Computed with PBEsol (FLEUR): net spin moments per atom for 9 crystals of space group Pmmm. The mean atomic mass needs no calculation, just the formula.

```
crystal      mean atomic mass (u)  net moment per atom (μB)
MnFe6Co5                     57.1                     2.172
MnFe2Ni5                     57.5                     1.422
MnFe2Co3Ni2                  57.6                     1.714
Mn3Co2Ni7                    57.8                     1.122
Fe2CoCu                      58.5                     1.573
Fe2Co3Ni2Pd                  64.0                     1.461
Mn2Zn4FePt                   77.8                     1.051
Al8Co3Pt5                    85.5                     0.152
MnCoNiPt                     91.9                     1.116
```

The net spin moment per atom ranges from 0.152 μB for Al8Co3Pt5 to 2.172 μB for MnFe6Co5. The mean atomic mass and the net spin moment per atom tend to move in opposite directions: higher mean atomic mass, smaller net spin moment per atom. Fe2CoCu breaks the pattern relative to MnFe2Ni5, with a higher mean atomic mass (58.5 u vs 57.5 u) but a larger net spin moment per atom (1.573 μB vs 1.422 μB).